Calculated band gaps of 12 crystals that contain boron are given below. Method: r2SCAN+rVV10. Program: VASP. All crystal structures come from a prior relaxation with PBE+D3(BJ). Unlike the other values, the mean atomic mass is not computed. It is derived from the formula.

```
crystal    structure  band gap (eV)  mean atomic mass (u)
Ga2B3AsN4        R3m          0.000                  30.3
AlBN2          P-3m1          2.663                  16.5
GaB5Sb3N3         C2          0.556                  44.3
GaB5P2N4        Amm2          0.470                  20.1
Al2B2AsN3       Pmm2          1.073                  24.1
GaB3PN3         Pmm2          1.653                  21.9
AlB7As8         Imm2          0.645                  43.9
ScB7N8            Cm          1.406                  14.5
AlB3SbN3        P3m1          0.000                  27.9
InB3N4          Imm2          0.253                  25.4
InB2As3        P-3m1          0.000                  60.2
AlB5P6         P-6m2          0.692                  22.2
```

Crystals with a larger band gap mostly have a lower mean atomic mass. The tendency does not hold for GaB5Sb3N3 and AlB3SbN3. Although the band gap of GaB5Sb3N3 (0.556 eV) is larger than that of AlB3SbN3 (0.000 eV), its mean atomic mass (44.3 u) is higher than that of AlB3SbN3 (27.9 u).